# Results for crystals that contain zirconium: densities of states near the Fermi level

For 12 crystals that contain zirconium, the densities of states near the Fermi level were calculated in GPAW with PBEsol, and the table collects the results. The geometries used here came from an earlier relaxation with r2SCAN. The mean atomic mass needed no calculation beyond the formula.

```
crystal            DOS within 0.2 eV of the Fermi level (states/eV per atom)  mean atomic mass (u)
ZrPdTe4 (P-3m1)                                                        0.368                   118
Zr2TaGe2 (P4/mbm)                                                      0.438                   102
ZrTiTa2Si2 (Amm2)                                                      0.865                    93
Zr2S (CdI2 type)                                                       0.452                    72
Zr2HfNbSi4 (Pm)                                                        0.405                    71
Zr2TaC3 (P-3m1)                                                        0.259                    67
LaZr3Si4 (Pm)                                                          0.450                    66
Zr3WN4 (P-6m2)                                                         0.411                    64
Zr6CN3 (R3)                                                            0.617                    60
Zr3MoN4 (P-6m2)                                                        0.582                    53
ZrCoBC (P4/nmm)                                                        0.308                    43
ZrTi2N3 (P-3m1)                                                        0.368                    38
```

For density of states near the Fermi level, the extremes were ZrTiTa2Si2 at 0.865 states/eV per atom and Zr2TaC3 at 0.259 states/eV per atom. In this set, the density of states near the Fermi level did not follow the mean atomic mass in any recognisable pattern. Across the table, the 3 crystals that contain silicon had a mean density of states near the Fermi level of 0.573 states/eV per atom, and the others one of 0.423 states/eV per atom.